The entries in the table are the density of states near the Fermi level, volume per atom and density of 7 crystals of four elements, computed with rSCAN in VASP. The mean atomic mass is simply obtained from the formula, whereas the other values come from the calculations.

```
crystal     structure  mean atomic mass (u)  DOS within 0.2 eV of the Fermi level (states/eV per atom)  volume per atom (Å³)  density (g/cm³)
YRe2SiC          Cmcm                   100                                                       0.42                  15.5             10.7
Zr2Hf2VN5        R-3m                    66                                                       0.40                  11.2              9.8
Nb3GeSnC3        Pmm2                    63                                                       0.38                  16.9              6.2
Zr2Hf2TiN5       R-3m                    66                                                       0.37                  11.3              9.6
LaNi2B2C       I4/mmm                    48                                                       0.35                  11.6              6.9
Li2Cd4AgAu        R3m                    96                                                       0.27                  18.3              8.7
AlBSbAs           R3m                    59                                                       0.14                  21.2              4.6
```

If the crystals are compared in pairs, the one with the higher density mostly has the higher density of states near the Fermi level too. The trend does not hold for Li2Cd4AgAu and Nb3GeSnC3. With 8.7 g/cm³, Li2Cd4AgAu has the higher density (against 6.2 g/cm³ for Nb3GeSnC3), but its density of states near the Fermi level is lower: 0.27 states/eV per atom against 0.38 states/eV per atom. Taking the 3 crystals that contain carbon as one group and the rest as another, the mean density of states near the Fermi level comes to 0.38 states/eV per atom and 0.30 states/eV per atom.